This table collects calculated formation energy and net spin moment per atom for 9 crystals of two elements, obtained with PW91 in GPAW 26.7.0.

```
crystal   structure  formation energy (eV/atom)  net moment per atom (μB)
FeCo3    Cu3Au type                        0.01                      1.87
MnGa         P4/mmm                       -0.11                      1.23
MnNi3    Cu3Au type                       -0.11                      1.18
CoCu        WC type                        0.15                      0.83
Ni3Pt    Cu3Au type                       -0.06                      0.62
TiCu      CsCl type                       -0.07                      0.44
VSi3          Pm-3n                        0.10                      0.32
CoSi      CsCl type                       -0.34                      0.31
CuRh        WC type                        0.09                      0.15
```

The highest formation energy in the table belongs to CoCu (0.15 eV/atom), the lowest to CoSi (-0.34 eV/atom). The data give no sign of a clear connection between net spin moment per atom and formation energy. The 3 crystals that contain copper have a mean formation energy of 0.06 eV/atom, the others a mean of -0.09 eV/atom.